### Calculated Debye temperature, mean nearest-neighbour distance and elastic constant C44: crystals of space group P6_3/mmc

Calculations with PBEsol in VASP gave Debye temperature, mean nearest-neighbour distance and elastic constant C44 for 14 crystals of space group P6_3/mmc. The table collects the results. The column of mean atomic mass needs no calculation. The formula fixes it.

\begin{tabular}{lrrrr}
\hline
crystal & elastic Debye temperature (K) & mean nearest-neighbour distance (Å) & C44 (GPa) & mean atomic mass (u) \\
\hline
K3Bi & 130.7 & 3.569 & 4.48 & 81.6 \\
CsHgSb & 136.9 & 3.209 & 9.60 & 151.8 \\
Na2Pt & 156.1 & 2.876 & 6.00 & 80.4 \\
Ag3Pt & 244.5 & 2.812 & 36.66 & 129.7 \\
SrAlSn & 284.6 & 2.929 & 37.64 & 77.8 \\
RbLiS & 297.4 & 2.754 & 18.11 & 41.5 \\
Zr2RuB & 323.9 & 2.475 & 77.51 & 73.6 \\
Li3Sb & 349.1 & 2.681 & 16.36 & 35.6 \\
Mg & 382.1 & 3.156 & 17.31 & 24.3 \\
CuScO2 & 455.1 & 1.890 & 18.80 & 35.1 \\
NbNi3 & 479.1 & 2.491 & 72.88 & 67.2 \\
ScTi2N & 536.3 & 2.318 & 47.18 & 38.7 \\
TaB2 & 705.0 & 1.952 & 262.56 & 67.5 \\
LuAl3C3 & 719.4 & 2.081 & 154.76 & 41.7 \\
\hline
\end{tabular}

The table shows a tendency. As the elastic constant C44 grows, the Debye temperature mostly grows as well. One exception is Ag3Pt. Its elastic constant C44 of 36.66 GPa exceeds the 16.36 GPa of Li3Sb. Its Debye temperature, 244.5 K, is nevertheless lower than the 349.1 K of Li3Sb. The tendency also fails for SrAlSn and Mg. SrAlSn has the higher elastic constant C44, with 37.64 GPa compared with 17.31 GPa. Its Debye temperature of 284.6 K is nonetheless lower than the value of 382.1 K for Mg. The elastic constant C44 ranges from 4.48 GPa for K3Bi to 262.56 GPa for TaB2.